## Computed density and lattice parameter b of crystals of space group Pmc2_1

The following 7 crystals of space group Pmc2_1 were calculated with TPSS. The program was VASP. The table shows their density and lattice parameter b.

```
crystal,density (g/cm³),b (Å)
Pt2SiGe,12.9,6.066
Pd2SiGe,8.4,6.269
GaInN2,6.5,5.905
TiIrSi2,8.8,4.672
PtIrGe2,13.8,6.216
InAlN2,5.4,5.805
ScInN2,5.1,6.168
```

For these crystals, the lattice parameter b and the density appear to be unrelated.